Computed values of maximum shift of a host atom and density of states near the Fermi level for point defects in crystals that contain zirconium

This entry records calculated maximum shift of a host atom and density of states near the Fermi level for 10 point defects in crystals that contain zirconium. All values were obtained with PBE as implemented in Quantum ESPRESSO.

```
crystal   crystal structure                                      defect  max. shift of a host atom (Å)  DOS within 0.4 eV of the Fermi level (states/eV per atom)
ZrHfC2                 R-3m         Zr-on-Hf antisite, cell of 28 atoms                           0.01                                                       0.16
ZrHf                WC type                Hf vacancy, cell of 35 atoms                           0.03                                                       1.05
Zr                      hcp                Zr vacancy, cell of 35 atoms                           0.04                                                       1.15
ZrHfN2                P-6m2            H interstitial, cell of 37 atoms                           0.05                                                       0.25
ZrTaC2               P4/mmm         Zr-on-Ta antisite, cell of 32 atoms                           0.05                                                       0.25
ZrW2            cubic Laves                 W vacancy, cell of 23 atoms                           0.07                                                       0.76
ZrHfW4                F-43m                 W vacancy, cell of 23 atoms                           0.09                                                       0.74
Zr2HfCN2               P3m1            H interstitial, cell of 25 atoms                           0.10                                                       0.29
ScZr                   P3m1  Zr vacancy (site 5 of 5), cell of 39 atoms                           0.15                                                       1.45
ZrTiN2               P4/mmm            H interstitial, cell of 33 atoms                           0.20                                                       0.41
```

The highest density of states near the Fermi level in the table belongs to the Zr vacancy in ScZr, at 1.45 states/eV per atom. The lowest belongs to the Zr-on-Hf antisite in ZrHfC2, at 0.16 states/eV per atom. The table does not suggest any clear connection between the maximum shift of a host atom and the density of states near the Fermi level. Taking the 3 crystals that contain carbon as a group gives a mean density of states near the Fermi level of 0.23 states/eV per atom, compared with 0.83 states/eV per atom for the rest of the table.